For 9 crystals that contain beryllium, the effective hole mass, band gap and effective electron mass given below were obtained from PBE calculations carried out in SIESTA. All values refer to crystal structures that had been relaxed with PBEsol in an earlier step. The mean atomic mass is included for reference. It is derived from the formula rather than from the calculations.

```
crystal        structure  mean atomic mass (u)  hole mass (mₑ)  band gap (eV)  electron mass (mₑ)
LaScBe2O5             Cc                    31             1.2            4.4               1.504
Mg2Be4P3N             Cm                    19             0.4            0.6               0.481
ZnBe3O4             Amm2                    20             1.3            3.7               0.453
MgBe3Se2S2           R3m                    34             0.6            1.9               0.368
Be3CdSe2S2           R3m                    45             0.5            1.2               0.367
ZnBe3Se2S2           R3m                    39             0.4            1.9               0.363
Zn3BeO4             P3m1                    34             0.8            1.5               0.250
Be3HgSe2S2           R3m                    56             0.4            0.6               0.217
ZnBeCd4Te4Se2       P3m1                    99             0.2            0.5               0.089
```

With 1.504 mₑ, LaScBe2O5 has the largest effective electron mass of all entries, whereas the effective electron mass of ZnBeCd4Te4Se2, 0.089 mₑ, is the smallest. A larger effective electron mass is, for most entries, accompanied by a lower mean atomic mass.

The trend does not hold for Be3CdSe2S2 and Zn3BeO4. Although the effective electron mass of Be3CdSe2S2, 0.367 mₑ, is larger than that of Zn3BeO4, 0.250 mₑ, the mean atomic mass of Be3CdSe2S2 (45 u) is higher than that of Zn3BeO4 (34 u). The 3 crystals that contain oxygen have a mean effective electron mass of 0.736 mₑ, compared with 0.314 mₑ for the others. Measured band gaps are usually larger than those calculated with PBE. Whether each of these crystals can actually be made is not established by such calculations. Some are known only on paper.